This entry covers 14 crystals that contain oxygen. Their band gaps were calculated with PBE0, using the unnamed code. Before these calculations, each structure had been relaxed with PBE. The mean atomic mass is not a calculated result. It follows from the formula.

```
crystal,structure,mean atomic mass (u),band gap (eV)
HfPbO3,cubic perovskite,87,4.2
ZrHf2Pb3O9,P-3m1,81,4.4
SnPbO3,cubic perovskite,75,3.5
SrSn2PbO6,I-42m,63,3.3
Ba2HfTiO6,P4mm,60,4.8
Ba2TiSnO6,Pmm2,54,3.9
ZrWO5,Amm2,51,2.0
LuAlO3,R3c,50,7.5
HfTiO4,I4_1/amd,48,6.0
KLaZr2O6,P4/mmm,46,5.2
HfSiO4,I4_1/amd,45,8.0
NaLiI6O16,P-4,44,5.0
Li2ZrTeO6,R3,33,5.3
SiGeO4,Cmmm,27,5.4
```

In this table, the mean atomic mass tends to be lower where the band gap is larger. ZrHf2Pb3O9 has a larger band gap than ZrWO5, at 4.4 eV against 2.0 eV. Yet its mean atomic mass is higher, at 81 u against 51 u. Split the table into the 3 crystals that contain tin and the rest. The mean band gap is 3.6 eV for the first group and 5.3 eV for the second.